## The density, mean nearest-neighbour distance and formation energy of crystals that contain indium

Calculations with MACE-MPA-0 in MACE 0.3.16 give the density, mean nearest-neighbour distance and formation energy of the 17 crystals that contain indium listed in the table below.

```
crystal         structure  density (g/cm³)  mean nearest-neighbour distance (Å)  formation energy (eV/atom)
ZnIn2GeO6            I4/m             6.72                                1.957                      -1.463
Sc2Ga5InN8          P-42m             5.36                                2.007                      -0.662
Ga3InN4              Amm2             6.23                                1.982                      -0.334
In2Au2Pd            P-3m1            11.35                                2.786                      -0.215
Y3InN4               R-3m             6.31                                2.425                      -1.231
Al2Ga3InN6          P-4m2             5.35                                1.957                      -0.715
InGe4BiSb2Te10         Pm             6.04                                2.857                      -0.129
In4TeSeO4            C2/m             6.21                                2.318                      -1.186
AlInAg2Te4         P222_1             5.40                                2.747                      -0.354
Sc3Al2InN6           Pmm2             4.98                                2.134                      -1.254
MgIn2SnO6           P-6m2             5.92                                2.065                      -1.811
LaInRh2Sn            I4mm             8.38                                2.759                      -0.611
InNi            CsCl type             9.23                                2.726                      -0.097
Al3InAs4           I4/mmm             5.20                                2.641                      -0.135
ZrInNi4             F-43m             8.81                                2.587                      -0.384
Al3InAu2             Fmm2             8.59                                2.731                      -0.155
Sc2GaInN4           I-4m2             5.98                                2.183                      -0.862
```

Of all the crystals in the table, InNi has the highest formation energy, -0.097 eV/atom, and MgIn2SnO6 the lowest, -1.811 eV/atom. The mean nearest-neighbour distance tends to follow the formation energy. Crystals whose formation energy is higher mostly show a larger mean nearest-neighbour distance, though not in every case. One departure from the rule is found in Ga3InN4, whose formation energy of -0.334 eV/atom is higher than the -1.231 eV/atom of Y3InN4, while its mean nearest-neighbour distance of 1.982 Å is smaller than the 2.425 Å of Y3InN4. The comparison of Al2Ga3InN6 with Sc3Al2InN6 likewise runs against the trend. The formation energy of Al2Ga3InN6 is higher (-0.715 eV/atom versus -1.254 eV/atom), but its mean nearest-neighbour distance of 1.957 Å is smaller than the 2.134 Å of Sc3Al2InN6. Averaged over the 3 crystals that contain oxygen, the formation energy comes to -1.487 eV/atom, compared with -0.510 eV/atom for the rest.